Crystals of space group R-3m: volume per atom and density

For 7 crystals of space group R-3m, the table gives the volume per atom and density that VASP yields at the PBE level.

| crystal | volume per atom (Å³) | density (g/cm³) |
|---|---|---|
| Mn3B4 | 8.28 | 6.0 |
| NaV | 19.34 | 3.2 |
| AgSi | 16.67 | 6.8 |
| Se2O | 16.40 | 5.9 |
| ZnBr | 24.98 | 4.8 |
| B3N2 | 5.69 | 3.5 |
| PtRh2 | 14.63 | 15.2 |

The table places PtRh2 at the top in density, with 15.2 g/cm³, and NaV at the bottom, with 3.2 g/cm³. We find no clear link between the density and the volume per atom in this set.

For every crystal, density is the ratio of mean atomic mass to volume per atom. A factor of 1.6605 converts u per Å³ into g/cm³. Compare Mn3B4 and Se2O: the density is almost equal (6.0 g/cm³, 5.9 g/cm³), whereas the volume per atom differs clearly (8.28 Å³, 16.40 Å³).